Each row gives electron affinity and band gap for one of 12 films that contain nitrogen. The numbers were calculated with PBE, using GPAW 26.7.0. Structure relaxation was done separately, with PBEsol.

```
crystal,crystal structure,film,electron affinity (eV),band gap (eV)
Al2GaN3(100),Cmc2_1,14.1 Å,3.033,2.844
AlGaInN3(001),P2_1,9.8 Å,4.446,1.689
Ca2IN(11-20),R-3m,3.8 Å,1.865,1.429
Ga5In3Sb2N10(11-20),–,"8 Å, Sb at the surface",3.581,1.400
BC2N(110),P222_1,5.1 Å,4.236,1.395
MgTiIn2N4(11-20),P-6m2,7.0 Å,3.847,0.807
Si2GeN4(010),P2_1/m,4.5 Å,5.167,0.729
Sc2InN3(001),–,"10 Å, Sc at the surface",3.031,0.682
Ga2AsN(11-20),P3m1,7.1 Å,4.224,0.648
InN(11-20),wurtzite,7.1 Å,4.748,0.596
YScInN3(001),–,"10 Å, Y at the surface",2.295,0.523
AlGaAsN(11-20),R3m,5.3 Å,4.199,0.519
```

The electron affinity does not follow the band gap in any obvious way.